Computed values of density of states near the Fermi level and work function for films with (010) faces

The table lists the density of states near the Fermi level and work function of 6 films with (010) faces, all calculated with LDA in SIESTA. The calculations used structures previously relaxed with PBEsol.

```
crystal         crystal structure    film  DOS within 0.2 eV of the Fermi level (states/eV per atom)  work function (eV)
NiPdSiGe(010)              P2_1/m   3.4 Å                                                       0.47               4.769
NaLiTi2O4(010)               C2/m   5.8 Å                                                       0.37               2.604
RhIr3(010)                   C2/m   4.1 Å                                                       1.73               4.629
ScVSi2(010)                Pmc2_1  15.1 Å                                                       0.66               3.421
Pd3P(010)                    Pnma   3.7 Å                                                       0.78               4.723
NiGe(010)                    Pnma   8.6 Å                                                       0.51               4.763
```

In this set of crystals, the work function gave no clear indication of the density of states near the Fermi level.